The table below lists the Young's modulus and maximum zone-centre phonon frequency without LO shift of 6 crystals of four elements, calculated with LDA in VASP.

```
crystal,Young's modulus (GPa),"max. phonon at Γ, no LO shift (cm⁻¹)"
Mg4TeSe2S (Amm2),41.3,324.7
ZnGa2Se2S2 (Cmm2),82.1,334.9
Al5SbAs3P (R3m),98.7,432.4
Zr2TeSO2 (P2_1),115.2,525.7
PbBiClO2 (Cmcm),67.6,540.7
ScGaIn2O6 (R3),200.5,635.9
```

ScGaIn2O6 has the highest maximum zone-centre phonon frequency without LO shift in the table, at 635.9 cm⁻¹, and Mg4TeSe2S the lowest, at 324.7 cm⁻¹. The Young's modulus mostly rises along with the maximum zone-centre phonon frequency without LO shift.

PbBiClO2 does not fit this tendency. Its maximum zone-centre phonon frequency without LO shift is higher than that of Al5SbAs3P (540.7 cm⁻¹ against 432.4 cm⁻¹), yet its Young's modulus is lower (67.6 GPa against 98.7 GPa). For the 3 crystals that contain oxygen, the mean maximum zone-centre phonon frequency without LO shift is 567.4 cm⁻¹, while the other crystals average 364.0 cm⁻¹.